Calculated minimum direct gap and electron affinity of films that contain aluminium

The table lists the minimum direct gap and electron affinity of 9 films that contain aluminium, calculated with PBE in VASP. All values refer to crystal structures that had been relaxed with LDA in an earlier step.

| crystal | crystal structure | film | minimum direct gap (eV) | electron affinity (eV) |
|---|---|---|---|---|
| Al2CO(11-20) | P-6m2 | 3.4 Å | 2.495 | 3.24 |
| AlGaO3(001) | C2/m | 11.0 Å | 1.769 | 5.11 |
| NaAlSeS(11-20) | R3m | 5.4 Å | 1.734 | 2.82 |
| GaAlAs2(010) | Cm | 9.9 Å | 1.664 | 3.88 |
| AlGaSbAs(11-20) | P3m1 | 4.1 Å | 1.602 | 3.73 |
| Al2InSb3(11-20) | P3m1 | 4.4 Å | 1.449 | 3.67 |
| AlIn2Sb3(11-20) | P3m1 | 9.0 Å | 1.158 | 3.91 |
| AlBAs2(11-20) | R3m | 12.8 Å | 0.761 | 4.53 |
| Sc2AlN3(001) | Cmcm | 8.7 Å | 0.645 | 2.88 |

With 2.495 eV, Al2CO(11-20) has the largest minimum direct gap of all entries, whereas the minimum direct gap of Sc2AlN3(001), 0.645 eV, is the smallest. Minimum direct gap and electron affinity do not appear to be related in any clear way here.